# Table of mean nearest-neighbour distances for crystals of three elements

We calculate the mean nearest-neighbour distances of 15 crystals of three elements. We use MACE-MPA-0 and run the calculations in MACE. The table below shows the results. No calculation gives the mean atomic mass. We take it from the formula.

| crystal | structure | mean atomic mass (u) | mean nearest-neighbour distance (Å) |
|---|---|---|---|
| CoPt2Rh | C2/m | 138 | 2.70 |
| SiGe3O8 | P1 | 31 | 1.71 |
| FeCuPt2 | P4/mmm | 127 | 2.67 |
| TlCu2S2 | I4/mmm | 79 | 2.56 |
| Rb3CeF6 | Fm-3m | 51 | 2.57 |
| HgSnN2 | R3m | 87 | 2.13 |
| Pd4SeS7 | R3 | 61 | 2.22 |
| Ga4Sb3As | I-42m | 90 | 2.58 |
| YTaO4 | Pbcn | 56 | 2.00 |
| Mg2MnB6 | C2/m | 19 | 1.93 |
| AuRhPb4 | I422 | 188 | 3.00 |
| GaAgSe2 | P3m1 | 84 | 2.61 |
| NaLiS2 | P6_3/mmc | 24 | 2.48 |
| Mg5CdO6 | Cmmm | 27 | 2.12 |
| FeIr3Sn4 | R3 | 138 | 2.71 |

The mean nearest-neighbour distance and the mean atomic mass tend to rise together. A larger mean nearest-neighbour distance usually goes with a higher mean atomic mass. An exception is Rb3CeF6 against HgSnN2: Rb3CeF6 has the larger mean nearest-neighbour distance of the two (2.57 Å against 2.13 Å), yet its mean atomic mass of 51 u is lower than that of HgSnN2 (87 u). Another exception comes from NaLiS2 and YTaO4. The mean nearest-neighbour distance of NaLiS2 is 2.48 Å, and that of YTaO4 is 2.00 Å. So NaLiS2 has the larger mean nearest-neighbour distance. Still, its mean atomic mass of 24 u is lower than the 56 u of YTaO4. SiGe3O8 shows the smallest mean nearest-neighbour distance, 1.71 Å. AuRhPb4 shows the largest, 3.00 Å.